Let's start with the table. It holds the formation energy, volume per atom and density of 11 crystals of three elements, all computed with PBEsol in SIESTA.

| crystal | structure | formation energy (eV/atom) | volume per atom (Å³) | density (g/cm³) |
|---|---|---|---|---|
| In6P5N | C222 | −0.136 | 23.840 | 4.98 |
| Ge3Sn5C2 | Cm | 0.551 | 23.245 | 5.97 |
| ZrHfIn2 | Pmc2_1 | −0.128 | 22.394 | 9.26 |
| WSiSn | Cm | 0.118 | 16.534 | 11.07 |
| TiTaGe2 | Immm | −0.344 | 16.131 | 9.63 |
| Ru6WMo | P-6m2 | −0.061 | 13.897 | 13.24 |
| HfSnO4 | Pmmm | −2.642 | 12.444 | 8.03 |
| LuTaN2 | P6_3/mmc | −1.938 | 11.413 | 13.96 |
| HfWC2 | R-3m | −0.558 | 11.119 | 14.43 |
| Nb4C3N | Pm-3m | −0.853 | 10.984 | 7.97 |
| LiCo6P4 | P-6m2 | −0.726 | 10.952 | 6.68 |

The volume per atom spans from 10.952 Å³ for LiCo6P4 up to 23.840 Å³ for In6P5N. In general, a higher formation energy comes with a larger volume per atom in this table, with some exceptions. WSiSn and In6P5N go against the trend. WSiSn has the higher formation energy of the two (0.118 eV/atom versus −0.136 eV/atom), but its volume per atom of 16.534 Å³ is smaller than the 23.840 Å³ we get for In6P5N.